### Films with (100) faces compared by work function, mean nearest-neighbour distance and surface energy

We use the unnamed code to calculate, with PBEsol, the work function, mean nearest-neighbour distance and surface energy of 14 films with (100) faces. The table collects the results.

\begin{tabular}{lrrrrr}
\hline
crystal & crystal structure & film & work function (eV) & mean nearest-neighbour distance (Å) & surface energy (J/m²) \\
\hline
HfTiB2(100) & Pmn2\_1 & 9.4 Å & 3.8 & 2.0691 & 3.2 \\
Nb8Au(100) & I4/mmm & 9.7 Å & 3.9 & 2.7300 & 3.0 \\
CrNi3(100) & I4/mmm & 6.9 Å & 4.8 & 2.3912 & 2.9 \\
MnCo2WP2(100) & Pmn2\_1 & 3.5 Å & 4.8 & 2.2996 & 2.5 \\
HfTiN(100) & Cmmm & 6.9 Å & 3.7 & 2.0968 & 2.3 \\
FeSe2(100) & Pnnm & 11.8 Å & 5.0 & 2.2696 & 1.8 \\
Sc2AlSi2(100) & P4/mbm & 16.4 Å & 3.6 & 2.5382 & 1.6 \\
LaNiBP(100) & P4/nmm & 6.0 Å & 3.6 & 2.1327 & 1.4 \\
AgAu3(100) & I4/mmm & 4.1 Å & 5.1 & 2.8155 & 1.2 \\
Ag8Au(100) & I4/mmm & 12.9 Å & 4.3 & 2.8142 & 1.2 \\
VWO4(100) & Cmmm & 13.2 Å & 4.6 & 1.8808 & 1.0 \\
Ba2CoAg2Se2O2(100) & I4/mmm & 6.0 Å & 3.6 & 2.3718 & 0.8 \\
SrCu2Sb2(100) & P4/nmm & 9.0 Å & 4.1 & 2.7012 & 0.7 \\
CsAgF3(100) & I4/mcm & 9.5 Å & 6.2 & 2.2354 & 0.3 \\
\hline
\end{tabular}

Of all entries, AgAu3(100) shows the largest mean nearest-neighbour distance (2.8155 Å), while VWO4(100) shows the smallest mean nearest-neighbour distance (1.8808 Å). The mean nearest-neighbour distance does not follow the work function in any clear way across these crystals. With a work function of 5.0 eV for FeSe2(100) and 5.1 eV for AgAu3(100), the two are close. Their mean nearest-neighbour distance is not: 2.2696 Å and 2.8155 Å.